Table of lattice parameter a and bulk modulus for crystals with the rock-salt structure

This table reports calculated lattice parameter a and bulk modulus for 16 crystals with the rock-salt structure. The calculations were made with WC in SIESTA.

| crystal | a (Å) | bulk modulus (GPa) |
|---|---|---|
| NbN | 4.40 | 326 |
| NbC | 4.46 | 321 |
| TiC | 4.31 | 268 |
| ZrN | 4.57 | 266 |
| AlN | 4.06 | 259 |
| SiC | 4.06 | 244 |
| ScN | 4.47 | 213 |
| NiO | 4.14 | 190 |
| InN | 4.68 | 170 |
| ZnO | 4.25 | 158 |
| SnO | 5.06 | 112 |
| ZnTe | 5.65 | 76 |
| KH | 5.62 | 15 |
| CsBr | 7.18 | 14 |
| CsH | 6.27 | 11 |
| RbH | 5.95 | 10 |

For KH 5.62 Å, RbH 5.95 Å, CsH 6.27 Å, which varies only one element down a group of the periodic table, the lattice parameter a rises from each member to the next. Crystals with a larger lattice parameter a mostly have a lower bulk modulus. The tendency does not hold for ZrN and ZnO. The lattice parameter a is 4.57 Å for ZrN and 4.25 Å for ZnO, so it is larger for ZrN, whereas the bulk modulus of ZrN (266 GPa) is higher than that of ZnO (158 GPa). Crystals that contain hydrogen, of which there are 3, average 5.95 Å in lattice parameter a, while the others average 4.71 Å.